# Work function, surface energy and mean nearest-neighbour distance across films that contain ruthenium, computed values

This report covers 6 films that contain ruthenium. Their work function, surface energy and mean nearest-neighbour distance were obtained from PBEsol calculations carried out with the unnamed code.

| crystal | crystal structure | film | work function (eV) | surface energy (J/m²) | mean nearest-neighbour distance (Å) |
|---|---|---|---|---|---|
| TiAlCoRu(110) | F-43m | 10.4 Å | 4.57 | 2.749 | 2.48 |
| CoIr2Ru(010) | Cm | 6.7 Å | 4.77 | 3.400 | 2.52 |
| Al4CoNiRu2(100) | I4/mmm | 4.2 Å | 4.84 | 2.445 | 2.45 |
| RuB2(100) | Pmmn | 5.7 Å | 5.14 | 2.880 | 1.85 |
| Ni2PtRu3(100) | Pmma | 3.7 Å | 5.17 | 2.702 | 2.43 |
| RuO2(110) | rutile | 12.6 Å | 5.40 | 1.319 | 1.92 |

Most crystals with a larger mean nearest-neighbour distance show a smaller work function, but this holds as a tendency rather than a rule. The tendency does not hold for CoIr2Ru(010) and TiAlCoRu(110). The mean nearest-neighbour distance of CoIr2Ru(010) is larger, 2.52 Å compared with 2.48 Å, but its work function, 4.77 eV, is larger than that of TiAlCoRu(110), 4.57 eV. Among these crystals, RuB2(100) has the smallest mean nearest-neighbour distance, 1.85 Å, while CoIr2Ru(010) has the largest mean nearest-neighbour distance, 2.52 Å.